A look at films that contain manganese through their net spin moment per atom and density of states near the Fermi level

For 6 films that contain manganese, we calculated the net spin moment per atom and density of states near the Fermi level with PBEsol, using SIESTA 5.4.2. The results are collected in the table that follows.

| crystal | crystal structure | film | net moment per atom (μB) | DOS within 0.2 eV of the Fermi level (states/eV per atom) |
|---|---|---|---|---|
| MnNi2Sn(110) | Heusler | 6.3 Å | 1.101 | 0.576 |
| MnAu4(110) | I4/m | 4.6 Å | 0.847 | 0.325 |
| Ba2TiMnTeSe5(10-10) | – | 12 Å, Te at the surface | 0.275 | 0.359 |
| Ba2TiMnSe6(10-10) | – | 12 Å, Se at the surface | 0.280 | 0.312 |
| MnFeNi(110) | I4mm | 3.4 Å | 2.432 | 1.062 |
| Mn2NiSi(100) | I-4m2 | 5.4 Å | 1.453 | 0.998 |

- Of all the crystals in the table, MnFeNi(110) has the largest net spin moment per atom, at 2.432 μB, and Ba2TiMnTeSe5(10-10) has the smallest, at 0.275 μB.
- The net spin moment per atom and the density of states near the Fermi level are broadly linked, in that crystals with a larger net spin moment per atom mostly show a higher density of states near the Fermi level.
- One exception is MnAu4(110). Its net spin moment per atom of 0.847 μB is larger than the 0.275 μB of Ba2TiMnTeSe5(10-10), but its density of states near the Fermi level, at 0.325 states/eV per atom, is lower than that of Ba2TiMnTeSe5(10-10), at 0.359 states/eV per atom.
- On average, the net spin moment per atom is 1.662 μB for the 3 crystals that contain nickel and 0.467 μB for the remaining ones.